Calculated birefringence and formation energy of crystals of three elements

For 8 crystals of three elements, the table gives the birefringence and formation energy as calculated with r2SCAN in the unnamed code.

```
crystal          birefringence, extraordinary less ordinary index  formation energy (eV/atom)
ThPbBr6 (P-31c)                                              0.04                     -1.7599
Li2GeF6 (P321)                                              -0.01                     -2.9649
MgGa2O4 (R3m)                                               -0.04                     -2.3600
Li2PbF6 (P321)                                              -0.04                     -2.5967
ScAlO3 (R-3c)                                               -0.09                     -3.4834
Zr3SnO8 (I-42m)                                             -0.11                     -3.2242
ScNbO4 (I4_1/a)                                             -0.13                     -3.3372
BaTiO3 (P4mm)                                               -0.15                     -3.4104
```

Highest value of formation energy: ThPbBr6, -1.7599 eV/atom. Lowest value: ScAlO3, -3.4834 eV/atom. Crystals with a higher formation energy mostly have a higher birefringence as well. Compare ScNbO4 with ScAlO3: the formation energy is -3.3372 eV/atom and -3.4834 eV/atom, so ScNbO4 has the higher formation energy. The birefringence of ScNbO4 (-0.13) is nevertheless lower than that of ScAlO3 (-0.09).